# Computed formation energies of crystals of space group Pm that contain tin

Using GPAW at the PBE level, we obtain the formation energies of 10 crystals of space group Pm that contain tin, listed in the table. The formula fixes the mean atomic mass, so this column is not a calculated result.

```
crystal       formation energy (eV/atom)  mean atomic mass (u)
SiSn                                0.17                  73.4
Ni3Ag3Sn2                           0.03                  92.1
Si6Ge4SnPbC4                        0.42                  52.1
SnPbTeS                            -0.36                 121.4
Cu3Au2PdSn2                        -0.12                 116.1
InCu3Ag2Sn2                         0.06                  94.8
SiGe3Sn4                            0.10                  90.1
CuAg5Sn2                            0.01                 105.0
Cu3Au3Sn2                          -0.03                 127.4
Ge3SnTe2SeS                        -0.20                  87.9
```

In most cases a higher formation energy comes with a lower mean atomic mass. InCu3Ag2Sn2 departs from this tendency. Its formation energy is higher than that of Ge3SnTe2SeS (0.06 eV/atom against -0.20 eV/atom), but its mean atomic mass is higher (94.8 u against 87.9 u).